Crystals with the half-Heusler structure that contain silicon and their Fermi velocities

The numbers below are calculated, not measured. They give Fermi velocities for 9 crystals with the half-Heusler structure that contain silicon, from PBE runs in FLEUR MaX-R8.1. The structures were relaxed first, with PBEsol. These calculations used them as they were. The mean atomic mass column comes straight from the formula, not from the calculations.

```
crystal  mean Fermi velocity (×10⁵ m/s)  mean atomic mass (u)
CoMoSi                              1.8                  61.0
NbNiSi                              3.2                  59.9
CoPtSi                              5.9                  94.0
NbRuSi                              3.2                  74.0
TaNiSi                              3.9                  89.2
NiMoSi                              2.1                  60.9
CoSiGe                              6.6                  53.2
IrMoSi                              3.9                 105.4
PtWSi                               2.9                 135.7
```

In this set, mean atomic mass and Fermi velocity look unrelated. The mean Fermi velocity is 2.6 ×10⁵ m/s for the 3 crystals that contain molybdenum. For all others it is 4.3 ×10⁵ m/s. CoSiGe has the highest Fermi velocity, at 6.6 ×10⁵ m/s. CoMoSi has the lowest, at 1.8 ×10⁵ m/s.